This entry covers 7 crystals that contain platinum. Their Fermi velocity and density of states near the Fermi level come from LDA calculations run in GPAW. The structures used here come from an earlier relaxation with PBEsol. Keep in mind that the mean atomic mass comes straight from the formula, not from the calculations.

| crystal | mean Fermi velocity (×10⁵ m/s) | mean atomic mass (u) | DOS within 0.2 eV of the Fermi level (states/eV per atom) |
|---|---|---|---|
| Cu2PtRh (I-4m2) | 1.909 | 106.3 | 1.3 |
| TiCuPtW (P4mm) | 2.014 | 122.6 | 1.1 |
| NiPtRh2 (P3m1) | 2.574 | 114.9 | 2.0 |
| FeNiPdPt (Pmmm) | 3.019 | 104.0 | 1.0 |
| CoPt (R-3m) | 3.990 | 127.0 | 1.1 |
| PdPtPbSb (P3m1) | 7.578 | 157.6 | 0.5 |
| MgPt (WC type) | 8.051 | 109.7 | 0.5 |

In general, where the Fermi velocity is higher, the density of states near the Fermi level is lower, with some exceptions. NiPtRh2 and Cu2PtRh go against this: NiPtRh2 has a Fermi velocity of 2.574 ×10⁵ m/s and Cu2PtRh one of 1.909 ×10⁵ m/s, but the density of states near the Fermi level is 2.0 states/eV per atom for NiPtRh2 and 1.3 states/eV per atom for Cu2PtRh, so that of NiPtRh2 is higher.